**Crystals with the rutile structure that contain hydrogen: mean nearest-neighbour distance, lattice parameter c and band gap**

Calculated quantities: mean nearest-neighbour distance, lattice parameter c and band gap. Set: 6 crystals with the rutile structure that contain hydrogen. Method: r2SCAN. Program: VASP. The mean atomic mass is not a calculated result. It follows directly from the chemical formula.

| crystal | mean nearest-neighbour distance (Å) | c (Å) | mean atomic mass (u) | band gap (eV) |
|---|---|---|---|---|
| TiH2 | 1.82 | 3.03 | 16.6 | 0.0 |
| PbH2 | 2.25 | 3.78 | 69.7 | 0.0 |
| ZnH2 | 1.82 | 2.71 | 22.5 | 1.5 |
| BaH2 | 2.63 | 4.38 | 46.4 | 2.3 |
| CaH2 | 2.24 | 3.65 | 14.0 | 3.3 |
| MgH2 | 1.93 | 2.99 | 8.8 | 4.4 |

A larger band gap is mostly accompanied by a lower mean atomic mass. The tendency does not hold for BaH2 compared with TiH2. Although the band gap of BaH2 is larger (2.3 eV against 0.0 eV), its mean atomic mass, 46.4 u, is higher than the 16.6 u of TiH2.